**Crystals that contain oxygen: minimum direct gaps**

The following table gives minimum direct gaps for 7 crystals that contain oxygen. These are calculated values, obtained with CP2K 2026.2 at the PBE+D3 level. All structures were first relaxed at the r2SCAN level. The mean atomic mass is derived from the formula, not from the calculations.

| crystal | structure | minimum direct gap (eV) | mean atomic mass (u) |
|---|---|---|---|
| LiNO3 | R3m | 2.526 | 14 |
| La2O3 | P-3m1 | 3.960 | 65 |
| Li2SO4 | P2_1/c | 6.326 | 16 |
| La2O3 | Ia-3 | 3.751 | 65 |
| La2O3 | P6/mmm | 1.860 | 65 |
| MgGeO3 | R32 | 3.092 | 29 |
| SiO2 | P6_422 | 6.648 | 20 |

The mean atomic mass and the minimum direct gap do not appear to be related in any consistent way here. SiO2 shows the largest minimum direct gap in the table, at 6.648 eV, whilst La2O3 (P6/mmm) shows the smallest, at 1.860 eV.